Comparing elastic constant C13 and elastic constant C33 among crystals of space group P-6m2

The table below lists the calculated elastic constant C13 and elastic constant C33 of 15 crystals of space group P-6m2, obtained with MACE-MPA-0 in MACE. Note on the columns: the mean atomic mass is derived from the formula, not from the calculations.

\begin{tabular}{lrrr}
\hline
crystal & mean atomic mass (u) & C13 (GPa) & C33 (GPa) \\
\hline
Na6SiSe & 30.62 & 5 & 33 \\
Zr3Mn3Sn2 & 84.49 & 41 & 104 \\
TbCdAs & 115.42 & 41 & 110 \\
Mn6NiIr & 72.57 & 44 & 325 \\
CdCu2Sn & 89.55 & 49 & 111 \\
Zr4AlCdC2 & 66.04 & 63 & 160 \\
Al2Ni7Ge2 & 55.46 & 72 & 274 \\
Cu2SeS & 59.53 & 75 & 110 \\
Cu3Pd3Sn2 & 93.41 & 87 & 192 \\
Fe3Ni3Sn2 & 72.63 & 91 & 256 \\
Zr6AlSiC4 & 54.20 & 101 & 316 \\
Co2Ni2SiGe & 55.99 & 118 & 350 \\
Pd4SiGe & 87.73 & 121 & 183 \\
ScTaNO & 63.98 & 156 & 519 \\
VMnC2 & 32.48 & 203 & 538 \\
\hline
\end{tabular}

Looking down the table, the crystals with a higher elastic constant C33 mostly show a higher elastic constant C13 as well. Not every crystal follows this pattern. Compare Mn6NiIr and Pd4SiGe, whose elastic constant C33 values are 325 GPa and 183 GPa, respectively. Although the elastic constant C33 of Mn6NiIr is higher, its elastic constant C13 (44 GPa) is lower than that of Pd4SiGe (121 GPa). The mean elastic constant C33 is 127 GPa among the 3 crystals that contain cadmium and 267 GPa among the rest.